We report the mean nearest-neighbour distance and band gap of 9 single layers. All values were computed with PBE in the unnamed code.

```
crystal      mean nearest-neighbour distance (Å)  band gap (eV)
HfSn2Te5Se                                 2.860            0.0
Sc3BiTe4Se2                                2.839            0.7
Bi4Te3O3                                   2.574            0.5
GeSnSe3S                                   2.570            0.3
Ti3Se5S                                    2.521            0.6
Ta4WS10                                    2.462            0.0
Zn3SnSe2S2                                 2.453            0.7
MgZrP2S6                                   2.205            0.0
MgSn2O3                                    2.124            2.1
```

The band gap and the mean nearest-neighbour distance show no clear relation in this table.